What follows is a table of 15 crystals that contain magnesium. The bulk modulus and mean nearest-neighbour distance in it were calculated at the r2SCAN level with the unnamed code.

| crystal | bulk modulus (GPa) | mean nearest-neighbour distance (Å) |
|---|---|---|
| MgGaInTe4 (I-4) | 27.5 | 2.692 |
| Li4Mg3Hg (Im-3m) | 29.6 | 2.911 |
| MgGaInSe4 (R3m) | 40.1 | 2.524 |
| CaMgGe (half-Heusler) | 45.0 | 2.927 |
| Mg2Sn (antifluorite) | 46.0 | 2.928 |
| Mg6Te5Se (C2/m) | 51.8 | 2.866 |
| Mg5ZnS6 (P4/mmm) | 82.0 | 2.568 |
| MgZn3C4N8 (R-3m) | 119.6 | 1.463 |
| MgZnCdO3 (P3m1) | 121.4 | 1.993 |
| Ca3MgO4 (P4/mmm) | 122.1 | 2.235 |
| Mg2ZnCdO4 (Pm) | 123.5 | 1.988 |
| Ca2MgTeO6 (Fm-3m) | 142.6 | 2.076 |
| MgSiN2 (P3m1) | 163.6 | 1.778 |
| MgZnO2 (R-3m) | 178.8 | 2.109 |
| Mg2TaSb3O12 (Cmm2) | 187.6 | 1.987 |

- If you sort by mean nearest-neighbour distance, Mg2Sn comes out on top with 2.928 Å and MgZn3C4N8 at the bottom with 1.463 Å.
- As a rough rule, crystals with a larger mean nearest-neighbour distance here tend to have a lower bulk modulus, though not in every case.
- Compare MgZnO2 with MgZn3C4N8. Although MgZnO2 has the larger mean nearest-neighbour distance, 2.109 Å against 1.463 Å, its bulk modulus of 178.8 GPa is higher than that of MgZn3C4N8, 119.6 GPa.
- We see the same kind of exception with Mg2Sn and MgGaInTe4. Although the mean nearest-neighbour distance of Mg2Sn is larger (2.928 Å against 2.692 Å), its bulk modulus is higher: 46.0 GPa for Mg2Sn versus 27.5 GPa for MgGaInTe4.
- The mean nearest-neighbour distance hardly separates Mg2ZnCdO4 (1.988 Å) from Mg2TaSb3O12 (1.987 Å), but the bulk modulus does: 123.5 GPa for the first and 187.6 GPa for the second.